For 16 crystals that contain titanium, the net spin moments per atom were computed at the HSE06 level with VASP. The results are collected in the table. Prior to these calculations, all structures were relaxed using PBE. The mean atomic mass is not a result of the calculations but follows directly from the formula.

\begin{tabular}{lrrr}
\hline
crystal & structure & net moment per atom (μB) & mean atomic mass (u) \\
\hline
EuTiO3 & cubic perovskite & 1.40 & 49.6 \\
TiMnO3 & R3c & 1.00 & 30.2 \\
TiAu & CsCl type & 0.79 & 122.4 \\
Ti2MnNiO6 & R3 & 0.70 & 30.5 \\
TiV2WO8 & Pm & 0.25 & 38.5 \\
Na2TiNiO4 & P2/m & 0.25 & 27.1 \\
YTiO3 & Pnma & 0.20 & 37.0 \\
HfTi2MoO8 & P422 & 0.17 & 41.5 \\
ZrTi2MoO8 & C222 & 0.17 & 34.2 \\
CaLiTiH6 & F-43m & 0.11 & 11.2 \\
La3TiO6 & Pm & 0.10 & 56.1 \\
Cs2TiAgF6 & Fm-3m & 0.10 & 53.6 \\
Rb2TiAgF6 & Fm-3m & 0.10 & 44.1 \\
ZrTi2NbO8 & C222 & 0.08 & 34.0 \\
LiTiPbH6 & F-43m & 0.05 & 29.8 \\
TiMn2SnO6 & R3 & 0.00 & 37.2 \\
\hline
\end{tabular}

No systematic connection is found between the net spin moment per atom and the mean atomic mass of the crystals listed. Among the crystals listed, EuTiO3 has the largest net spin moment per atom, at 1.40 μB, and TiMn2SnO6 the smallest, at 0.00 μB.